### Crystals of space group I-4m2 that contain sulfur and their bulk modulus, band gap, volume per atom and formation energy

The following table gives the bulk modulus, band gap, volume per atom and formation energy of 7 crystals of space group I-4m2 that contain sulfur, as calculated with LDA in CP2K.

```json
[
  {"crystal": "Hg5Se2S3", "bulk modulus (GPa)": 61.7, "band gap (eV)": 0.00, "volume per atom (Å³)": 26.1, "formation energy (eV/atom)": -0.24},
  {"crystal": "Hg3SeS2", "bulk modulus (GPa)": 62.3, "band gap (eV)": 0.00, "volume per atom (Å³)": 25.9, "formation energy (eV/atom)": -0.25},
  {"crystal": "Cd5Se2S3", "bulk modulus (GPa)": 61.0, "band gap (eV)": 0.60, "volume per atom (Å³)": 25.6, "formation energy (eV/atom)": -0.61},
  {"crystal": "Ga2CuPS2", "bulk modulus (GPa)": 92.5, "band gap (eV)": 0.37, "volume per atom (Å³)": 18.5, "formation energy (eV/atom)": -0.62},
  {"crystal": "Cd3SeS2", "bulk modulus (GPa)": 61.5, "band gap (eV)": 0.65, "volume per atom (Å³)": 25.4, "formation energy (eV/atom)": -0.62},
  {"crystal": "Zn5TeSe2S2", "bulk modulus (GPa)": 73.0, "band gap (eV)": 1.09, "volume per atom (Å³)": 21.5, "formation energy (eV/atom)": -0.71},
  {"crystal": "Mg3SeS2", "bulk modulus (GPa)": 55.2, "band gap (eV)": 2.65, "volume per atom (Å³)": 23.5, "formation energy (eV/atom)": -1.34}
]
```

The band gap and the formation energy tended to move in opposite directions: where the band gap was larger, the formation energy was usually lower. An exception to this tendency was Cd5Se2S3: its band gap was larger than that of Ga2CuPS2 (0.60 eV against 0.37 eV), yet its formation energy was higher (-0.61 eV/atom against -0.62 eV/atom). Calculations with LDA generally underestimate band gaps relative to measurement. Volumes calculated with LDA tend to be slightly smaller than measured, so the resulting densities are slightly high.